Results for crystals of three elements: degree of spin polarisation near the Fermi level, Fermi velocity and maximum atomic spin moment

We start with 7 crystals of three elements. Their degree of spin polarisation near the Fermi level, Fermi velocity and maximum atomic spin moment were calculated with RPBE in the unnamed code, and the table shows the results. Keep in mind that a different method, PBEsol, was used to relax the crystal structures before these calculations were done. The column with the mean atomic mass follows from the formula alone, not from the calculations.

```
crystal  structure  degree of spin polarisation (%)  mean Fermi velocity (×10⁵ m/s)  max. spin moment of an atom (μB)  mean atomic mass (u)
LaVZn2      P4/mmm                             1.76                             2.4                             1.639                 80.15
MnNi2Pt       Cmmm                             9.11                             3.5                             3.475                 91.85
Fe2NiRu     P4/mmm                            11.64                             2.3                             2.315                 67.86
LaMnZn2     P4/mmm                            12.94                             3.8                             3.397                 81.15
LaZn2Fe     P4/mmm                            43.72                             2.7                             2.364                 81.38
FeNi2Pt       Cmmm                            61.43                             2.8                             2.957                 92.08
CoNi2Pt       Cmmm                            69.75                             2.6                             1.897                 92.85
```

As a rule, though not without exceptions, the crystals whose Fermi velocity is higher also have a larger maximum atomic spin moment. Not every pair follows this pattern. Compare LaVZn2 and Fe2NiRu: LaVZn2 has the higher Fermi velocity, 2.4 ×10⁵ m/s to 2.3 ×10⁵ m/s, and still its maximum atomic spin moment, 1.639 μB, is smaller than the 2.315 μB of Fe2NiRu. The 3 crystals that contain iron have a mean Fermi velocity of 2.6 ×10⁵ m/s, while the rest average 3.1 ×10⁵ m/s.